The minimum direct gap and mean nearest-neighbour distance of crystals of space group R-3m that contain oxygen

The table below lists the minimum direct gap and mean nearest-neighbour distance of 19 crystals of space group R-3m that contain oxygen, all calculated with PBE in VASP 6.6.1.

| crystal | minimum direct gap (eV) | mean nearest-neighbour distance (Å) |
|---|---|---|
| Li2NbCo3O8 | 0.8 | 1.9307 |
| LiCoO2 | 1.1 | 1.9766 |
| RbLaO2 | 3.5 | 2.6118 |
| BaSrO2 | 2.6 | 2.6785 |
| CsLi6BiO6 | 1.5 | 2.0931 |
| PbSb2O6 | 2.2 | 2.0661 |
| Li7AuO4 | 2.8 | 1.8304 |
| Zr3Hf2O10 | 3.7 | 2.2001 |
| NaRhO2 | 1.3 | 2.1668 |
| NaLuO2 | 3.6 | 2.3271 |
| Mg2Zn3O5 | 1.7 | 2.1435 |
| Sr2SeO | 2.2 | 2.8088 |
| ZnGeO2 | 0.8 | 2.2407 |
| NaLi6BiO6 | 1.4 | 2.0332 |
| LiSbO2 | 1.2 | 2.3390 |
| NaLi7O4 | 2.5 | 1.8399 |
| LaTaO4 | 3.0 | 2.1433 |
| Ba3Nb2O8 | 4.7 | 2.0371 |
| Tl2CdSe2O6 | 3.1 | 2.0207 |

Knowing the mean nearest-neighbour distance of a crystal here tells us little about its minimum direct gap. If we separate out the 7 crystals that contain lithium, their mean minimum direct gap comes to 1.6 eV, compared with 2.7 eV for the rest. Compare NaRhO2 and LaTaO4: their mean nearest-neighbour distances are almost equal, at 2.1668 Å and 2.1433 Å, whereas their minimum direct gaps differ markedly, at 1.3 eV and 3.0 eV.